## Table of band gap, bulk modulus and density for crystals of space group P-4m2 that contain sulfur

For 6 crystals of space group P-4m2 that contain sulfur I computed the band gap, bulk modulus and density using LDA as implemented in CP2K. The values are collected below. Unlike the other columns, the mean atomic mass needs no calculation, since the formula fixes it.

```
crystal  band gap (eV)  bulk modulus (GPa)  mean atomic mass (u)  density (g/cm³)
TiSiS4            0.54                  36                  34.0            2.748
SiGeS4            1.08                  41                  38.2            3.145
SiSnS4            1.06                  38                  45.8            3.504
CuInS2            0.00                  83                  60.6            4.957
Cd2TeS            0.36                  54                  96.1            5.561
Hg2TeS            0.00                  54                 140.2            7.994
```

CuInS2 has the highest bulk modulus in the table, 83 GPa, and TiSiS4 the lowest, 36 GPa. As a rule, a higher bulk modulus goes with a higher mean atomic mass in this table. An exception I find is CuInS2, whose bulk modulus (83 GPa) is higher than that of Hg2TeS (54 GPa) while its mean atomic mass (60.6 u) is lower than that of Hg2TeS (140.2 u). The 3 crystals that contain silicon have a mean bulk modulus of 38 GPa, the others one of 64 GPa. LDA usually gives band gaps below the measured values.